Calculated electron affinity and ionisation energy for single layers

For 8 single layers, the table reports the electron affinity and ionisation energy, computed at the HSE06 level in VASP 6.6.1. Prior to these calculations, all structures had been relaxed using PBE.

| crystal | electron affinity (eV) | ionisation energy (eV) |
|---|---|---|
| B4PN3 | 1.9 | 5.7 |
| MgI2 | 2.5 | 7.2 |
| GaN | 2.6 | 6.1 |
| CuTe2Cl | 4.2 | 6.0 |
| CdSe | 4.4 | 5.6 |
| MnBi2Te2Se2 | 4.4 | 5.8 |
| VTe2 | 4.7 | 5.3 |
| HfSnSe2S2 | 6.2 | 6.4 |

No systematic connection between the electron affinity and the ionisation energy is apparent in these data. The ionisation energy ranges from 5.3 eV for VTe2 to 7.2 eV for MgI2.